### On the Poisson's ratio and elastic constant C12 of crystals that contain copper

PBEsol calculations in the unnamed plane-wave code give the Poisson's ratio and elastic constant C12 shown below for 17 crystals that contain copper.

```
crystal             Poisson's ratio  C12 (GPa)
Ta2CuIr (I4/mmm)              0.361      237.9
CuIr (P-3m1)                  0.312      189.0
Ta2Al5Cu (P4/mmm)             0.249      140.3
TiCu (P4/mmm)                 0.408      139.0
CuO (wurtzite)                0.433      127.8
GaNiCu (P3m1)                 0.361      121.8
CuAg3 (Cu3Au type)            0.349      114.4
Cu2Sn (I4/mmm)                0.395      104.4
Al6Cu3Ir (P3m1)               0.238       88.2
TiAlCuAg (P4mm)               0.323       87.5
GaCu2BSe4 (I-4)               0.298       65.2
CuInS2 (I-42d)                0.343       65.0
Be2InCuS4 (I-42m)             0.296       64.6
ZrZnCu2Se4 (I-4)              0.411       62.9
Cu4GeTe5 (R-3m)               0.332       56.2
Cu2HgSiTe4 (I-42m)            0.322       46.2
Ga2CuPSe2 (I-4m2)             0.294       34.6
```

Across these crystals, the Poisson's ratio says little about the elastic constant C12. CuO shows the highest Poisson's ratio here (0.433), while Al6Cu3Ir shows the lowest (0.238). Crystals that contain aluminium (3 in all) average 0.270 in Poisson's ratio, against 0.351 for the remaining ones.